# Effective electron mass and effective hole mass for a set of crystals that contain aluminium

For 9 crystals that contain aluminium, the table gives effective electron mass and effective hole mass. The values come from LAK calculations that I run in VASP 6.6.1. I relaxed the crystal structures beforehand with PBE, a different method from the one behind these values. I include the mean atomic mass for comparison, but it comes straight from the formula, not from the calculations.

```
crystal       structure  electron mass (mₑ)  hole mass (mₑ)  mean atomic mass (u)
AlGaSnO5           P2/m               0.313             3.9                 36.93
GaAlN2             P3m1               0.263             0.8                 31.18
AlGaBN3            P3m1               0.360             0.7                 24.92
Al2Ga3N5          I-4m2               0.245             0.6                 33.32
Al5AsP4             R3m               0.355             0.4                 33.37
YSc2AlN4           P2/m               0.301             0.4                 32.73
AlIn5P6           P-4m2               0.131             0.3                 65.58
Al2In2SbAs2P         P1               0.106             0.2                 73.27
AlGaSbAs             Pm               0.075             0.1                 73.35
```

I see a tendency for the mean atomic mass to be lower in crystals whose effective electron mass is larger. Against this tendency, Al5AsP4 has a larger effective electron mass than GaAlN2 (0.355 mₑ against 0.263 mₑ) and yet a higher mean atomic mass (33.37 u against 31.18 u).